Computed effective electron mass and minimum direct gap across crystals of four elements

This table summarizes effective electron mass and minimum direct gap of 7 crystals of four elements, as computed at the rev-vdW-DF2 level with VASP. The structures used here come from relaxations with PBE+D3(BJ). Mean atomic mass is derived from composition, not from the calculations.

| crystal | structure | mean atomic mass (u) | electron mass (mₑ) | minimum direct gap (eV) |
|---|---|---|---|---|
| W2Mo2SeS7 | Pm | 72 | 0.62 | 1.345 |
| HfSn2SeS5 | Cm | 73 | 0.60 | 0.750 |
| ScSbTe2Se | Cm | 100 | 0.55 | 0.453 |
| ZrHfSeS5 | Pm | 64 | 0.30 | 0.930 |
| Bi2SCl2O | P-4m2 | 89 | 0.28 | 1.552 |
| Bi2SBr2O | P-4m2 | 104 | 0.23 | 1.562 |
| Bi2SI2O | P-4m2 | 120 | 0.20 | 1.538 |

With 0.62 mₑ, the effective electron mass of W2Mo2SeS7 is the largest in the set. At the other end, Bi2SI2O has 0.20 mₑ. In general, effective electron mass falls as mean atomic mass rises in this set. This does not hold for HfSn2SeS5 and ZrHfSeS5: HfSn2SeS5 has the higher mean atomic mass (73 u against 64 u), but its effective electron mass is larger (0.60 mₑ against 0.30 mₑ). On average, effective electron mass is 0.52 mₑ for the 4 crystals that contain selenium and 0.24 mₑ for the rest.